**Results for magnesium-doped crystals: change in volume per atom, maximum gap near the Fermi level, substitution energy and distance to the site's neighbours**

For 13 magnesium-doped crystals, the table gives the change in volume per atom, maximum gap near the Fermi level, substitution energy and distance to the site's neighbours as calculated with r2SCAN+rVV10 in the unnamed code.

| crystal | crystal structure | defect | change in volume (%) | max. gap near the Fermi level (eV) | substitution energy (eV) | mean distance to neighbours (Å) |
|---|---|---|---|---|---|---|
| CsLiMoO4 | F-43m | Mg-doped, cell of 28 atoms | 2.5 | 4.7 | 0.882 | 1.90 |
| MoSe2 | P6_3/mmc | Mg-doped, cell of 24 atoms | 1.7 | 0.4 | 3.053 | 2.60 |
| PbTiO3 | P4mm | Mg-doped, cell of 40 atoms | 1.7 | 2.2 | 5.727 | 2.03 |
| MnNiF6 | R-3 | Mg-doped, cell of 32 atoms | 1.0 | 1.4 | 1.157 | 1.96 |
| Ga2In6As7P | Pm | Mg-doped, cell of 32 atoms | 0.9 | 0.5 | 0.209 | 2.57 |
| Hf3N4 | I-43d | Mg-doped, cell of 56 atoms | -0.1 | 1.5 | 4.688 | 2.36 |
| Ga3InP4 | Amm2 | Mg-doped, cell of 32 atoms | -0.5 | 1.4 | 0.331 | 2.45 |
| ScAl2In3N6 | P31m | Mg-doped, cell of 36 atoms | -1.1 | 1.9 | -0.032 | 2.06 |
| GeSb4Te7 | P-3m1 | Mg-doped, cell of 48 atoms | -1.5 | 0.4 | -1.549 | 2.99 |
| SrTiO3 | I4/mcm | Mg-doped, cell of 40 atoms | -1.7 | 2.5 | 3.174 | 2.70 |
| PbS | rock salt | Mg-doped, cell of 32 atoms | -1.9 | 0.6 | -1.414 | 2.76 |
| HfS2 | CdI2 type | Mg-doped, cell of 27 atoms | -2.2 | 1.4 | 4.169 | 2.58 |
| Bi4Sb2Te8S | C2/m | Mg-doped, cell of 30 atoms | -2.2 | 0.7 | -1.159 | 2.91 |

Although the distance to the site's neighbours of Mg-doped MoSe2 (2.60 Å) is close to that of Mg-doped HfS2 (2.58 Å), their changes in volume per atom differ clearly, at 1.7 % and -2.2 %. The distance to the site's neighbours and the change in volume per atom mostly move in opposite directions: crystals with a larger distance to the site's neighbours usually show a smaller change in volume per atom. The tendency does not hold for Mg-doped MoSe2 and Mg-doped ScAl2In3N6. Although Mg-doped MoSe2 has a larger distance to the site's neighbours (2.60 Å, compared with 2.06 Å), its change in volume per atom is larger: 1.7 % against -1.1 %. Mg-doped GeSb4Te7 and Mg-doped HfS2 form a second exception: Mg-doped GeSb4Te7 has the larger distance to the site's neighbours (2.99 Å against 2.58 Å), yet its change in volume per atom is larger (-1.5 % against -2.2 %). Among the crystals, 3 contain sulfur. Their changes in volume per atom average -2.1 %, those of the others 0.3 %. Each defect is neutral, and its energy is stated for exchange of atoms with the pure elements.